The table below gives the maximum atomic spin moment and work function of 6 films with (001) faces that contain oxygen. I calculated all values with PBE in SIESTA 5.4.2. The geometry of each crystal comes from a prior relaxation with PBEsol.

```
crystal          crystal structure    film  max. spin moment of an atom (μB)  work function (eV)
Ti3O5(001)                    Cmcm  14.9 Å                             0.010               3.002
VO2(001)                  P4_2/mnm   4.2 Å                             0.766               4.599
Na2LiNi3O6(001)                P-1  12.4 Å                             0.820               3.261
Sr2CrO4(001)                I4/mmm   6.3 Å                             1.715               2.178
Fe2CoO3(001)                I4/mmm   6.3 Å                             3.697               3.393
Mn2CoO3(001)                  Immm   4.5 Å                             4.522               3.434
```

The maximum atomic spin moment does not follow the work function in any evident way here. The maximum atomic spin moment is largest for Mn2CoO3(001) and smallest for Ti3O5(001), with values of 4.522 μB and 0.010 μB.